Distance to the site's neighbours and change in volume per atom of point defects in crystals that contain potassium

The table below lists the distance to the site's neighbours and change in volume per atom of 11 point defects in crystals that contain potassium, all calculated with PBEsol in VASP 6.6.1.

| crystal | crystal structure | defect | mean distance to neighbours (Å) | change in volume (%) |
|---|---|---|---|---|
| KSnO3 | P4mm | 12.5% Pb | 2.1240 | 1.2 |
| KCuF3 | cubic perovskite | 14.3% Au | 2.1779 | 4.2 |
| KNa4CuSb2 | R-3m | Ge-doped, cell of 32 atoms | 2.2825 | −1.1 |
| KFe2As2 | I4/mmm | Co-doped, cell of 25 atoms | 2.2902 | 0.1 |
| KCd4P3 | R-3m | 6.25% Ag, −3% biaxial strain in the (0001) plane | 2.4101 | 0.1 |
| KAgO2 | Cmcm | 12.5% Sr | 2.5522 | −1.6 |
| K2MnS2 | Ibam | 12.5% Br | 2.7149 | 0.4 |
| KHgSb | P6_3/mmc | 25% Se | 2.7861 | −3.5 |
| K3SbO4 | P2/c | Cs-doped, cell of 32 atoms | 2.8525 | 3.9 |
| K2AgBiSb2 | P-4m2 | Pb-doped, cell of 24 atoms | 3.0051 | −0.1 |
| K2S | antifluorite | P-doped, cell of 24 atoms | 3.2605 | 1.7 |

In this table, the distance to the site's neighbours and the change in volume per atom showed no clear relation. The change in volume per atom ranged from −3.5 % for KHgSb with 25% Se to 4.2 % for KCuF3 with 14.3% Au, so these two crystals had the smallest and the largest change in volume per atom in the set.